## Crystals that contain germanium and their calculated elastic constant C12 and maximum zone-centre phonon frequency without LO shift

The following table contains elastic constant C12 and maximum zone-centre phonon frequency without LO shift for 11 crystals that contain germanium. The values were calculated with VASP 6.6.1 at the PBEsol level.

```
crystal             C12 (GPa)  max. phonon at Γ, no LO shift (cm⁻¹)
CaCoNiGe2 (I-4m2)       46.86                                 278.7
In4GeBi2Te (I-42m)      31.35                                 214.4
ZnNi2Ge (Heusler)      166.89                                 220.3
Si2GeC (P-4m2)         134.01                                 622.5
CaGe2 (CdI2 type)       43.68                                 228.3
CsNaGeBr6 (F-43m)        7.23                                 213.0
GeSnO4 (P-42_1m)       162.64                                 781.5
CoGe (P2_13)           133.77                                 299.8
MgGeSnS3 (P3m1)         39.83                                 284.1
Ge3SnTe4 (R-3m)         17.44                                 159.0
TaSiGe (P4/nmm)        119.94                                 444.7
```

The maximum zone-centre phonon frequency without LO shift is mostly higher where the elastic constant C12 is higher. Against this trend, the maximum zone-centre phonon frequency without LO shift of ZnNi2Ge (220.3 cm⁻¹) is lower than that of TaSiGe (444.7 cm⁻¹), even though the elastic constant C12 of ZnNi2Ge (166.89 GPa) is higher than that of TaSiGe (119.94 GPa).